## Computed band gaps for crystals of space group R-3m

The table lists the band gaps of 18 crystals of space group R-3m, calculated with HSE06@PBE in GPAW 26.7.0. The crystal structures had been relaxed beforehand with a different method, PBE. The mean atomic mass is fixed by the formula of each crystal.

| crystal | mean atomic mass (u) | band gap (eV) |
|---|---|---|
| MgZrN2 | 35.9 | 2.2 |
| AgHF2 | 36.7 | 3.7 |
| K2Sn2O3 | 51.9 | 1.9 |
| K4BeP2 | 32.5 | 1.8 |
| LiInO2 | 38.4 | 3.7 |
| Ca2TeO | 55.9 | 1.3 |
| Mg2Ga3InO8 | 35.8 | 4.0 |
| Ca2NF | 28.3 | 3.0 |
| BaCdCl2F2 | 59.8 | 4.6 |
| Zn2GaIn3O8 | 48.1 | 2.8 |
| Mg8As4Br3Cl | 48.1 | 1.4 |
| KYF4 | 34.0 | 9.2 |
| KBiTe2 | 125.8 | 1.6 |
| LiAlO2 | 16.5 | 7.9 |
| AgBiS2 | 95.2 | 1.2 |
| Ge2TeSe | 88.0 | 0.6 |
| MgZnS2 | 38.5 | 2.2 |
| MgCN2 | 16.1 | 5.1 |

In general, the band gap is smaller where the mean atomic mass is higher. BaCdCl2F2 and K4BeP2 are one exception to this tendency: BaCdCl2F2 has the higher mean atomic mass (59.8 u against 32.5 u), yet its band gap is larger (4.6 eV against 1.8 eV). The band gap ranges from 0.6 eV for Ge2TeSe to 9.2 eV for KYF4. For the 3 crystals that contain tellurium, the mean band gap is 1.2 eV, against 3.6 eV for the rest.